Table 1 gives calculated values of work function and density of states near the Fermi level for 8 films that contain nitrogen. The calculations used AM05 and were run in SIESTA. The atomic positions and cell shapes had been optimised with r2SCAN in advance.

| crystal | crystal structure | film | work function (eV) | DOS within 0.2 eV of the Fermi level (states/eV per atom) |
|---|---|---|---|---|
| HfTiN(010) | Cmmm | 11.2 Å | 2.99 | 0.837 |
| ZrHfN(100) | Cmmm | 3.7 Å | 3.23 | 0.776 |
| ScCu2N2Cl(11-20) | P-6m2 | 4.8 Å | 4.50 | 0.769 |
| HfMoN2(11-20) | P-6m2 | 3.6 Å | 2.79 | 0.689 |
| Nb3CN2(001) | Immm | 18.8 Å | 3.00 | 0.432 |
| Ba2N(11-20) | R-3m | 9.8 Å | 0.41 | 0.375 |
| SrCaN(110) | P2/m | 9.5 Å | 0.74 | 0.286 |
| Hf6CN5(100) | C2/m | 20.3 Å | 2.02 | 0.255 |

Where the density of states near the Fermi level is higher, the work function is usually larger as well. A counterexample is found in HfTiN(010) and ScCu2N2Cl(11-20). With 0.837 states/eV per atom against 0.769 states/eV per atom, HfTiN(010) has the higher density of states near the Fermi level. With 2.99 eV against 4.50 eV, its work function is still smaller than that of ScCu2N2Cl(11-20). Of the crystals listed, HfTiN(010) has the highest density of states near the Fermi level, at 0.837 states/eV per atom. The lowest density of states near the Fermi level belongs to Hf6CN5(100), at 0.255 states/eV per atom.